### Density of states near the Fermi level and Fermi velocity across crystals that contain platinum

I calculated the density of states near the Fermi level and Fermi velocity for 8 crystals that contain platinum with PBEsol, using PySCF 2.15.1, and put the results in the table below. The structures themselves come from an earlier relaxation with PBE, not with the method used here. The mean atomic mass is taken from the formula, not from any of the calculations.

| crystal | mean atomic mass (u) | DOS within 0.2 eV of the Fermi level (states/eV per atom) | mean Fermi velocity (×10⁵ m/s) |
|---|---|---|---|
| PtSn2 (fluorite) | 144.2 | 0.4 | 8.788 |
| Al2PtIr (P4/mmm) | 110.3 | 0.2 | 8.643 |
| Cu2Pt (P-3m1) | 107.4 | 0.4 | 8.077 |
| GdAgHgPt (F-43m) | 165.2 | 0.5 | 7.082 |
| GdCdHgPt (F-43m) | 166.3 | 0.6 | 7.027 |
| Al2CoPt (Heusler) | 77.0 | 0.3 | 6.904 |
| NiPtRu2 (P-6m2) | 114.0 | 1.3 | 2.974 |
| TaPtRu2 (Heusler) | 144.5 | 1.4 | 2.887 |

At the top end for Fermi velocity is PtSn2 with 8.788 ×10⁵ m/s. At the bottom is TaPtRu2 with 2.887 ×10⁵ m/s. There is a general tendency for the Fermi velocity to be lower where the density of states near the Fermi level is higher, with some exceptions. One exception is GdAgHgPt compared with Al2CoPt: the density of states near the Fermi level of GdAgHgPt is higher (0.5 states/eV per atom against 0.3 states/eV per atom), but its Fermi velocity is higher, at 7.082 ×10⁵ m/s against 6.904 ×10⁵ m/s.